The minimum direct gaps of crystals that contain oxygen

Using the unnamed code with DD-r2SCANH, the minimum direct gaps were calculated for 13 crystals that contain oxygen, and the results are gathered in the table. The structures used here come from a prior relaxation with r2SCAN. The mean atomic mass is not a calculated result but follows directly from the chemical formula.

| crystal | structure | mean atomic mass (u) | minimum direct gap (eV) |
|---|---|---|---|
| Ge3Se4O2 | P1 | 63 | 2.8 |
| YBiO4 | C2/c | 60 | 2.8 |
| LaBiO4 | C2/c | 69 | 3.0 |
| ZnSnO3 | R3c | 46 | 4.1 |
| Ba2ZrTiO6 | Fm-3m | 51 | 4.5 |
| Sr2TiO4 | I4/mmm | 41 | 4.5 |
| Ba2HfTiO6 | Fm-3m | 60 | 4.6 |
| Hf3TiO8 | Immm | 59 | 4.9 |
| Hf3GeO8 | Immm | 61 | 5.0 |
| Ca2SiGeO6 | Fm-3m | 28 | 5.6 |
| ZnO2 | Pa-3 | 32 | 5.9 |
| MgO | R-3m | 20 | 7.8 |
| MgO | rock salt | 20 | 8.6 |

In this set the minimum direct gap and the mean atomic mass pull in opposite directions: where the minimum direct gap is larger, the mean atomic mass is mostly lower. Still, there are departures from the trend, such as Hf3GeO8 and ZnSnO3. Here Hf3GeO8 has the larger minimum direct gap, at 5.0 eV against 4.1 eV, while its mean atomic mass is higher, at 61 u against 46 u.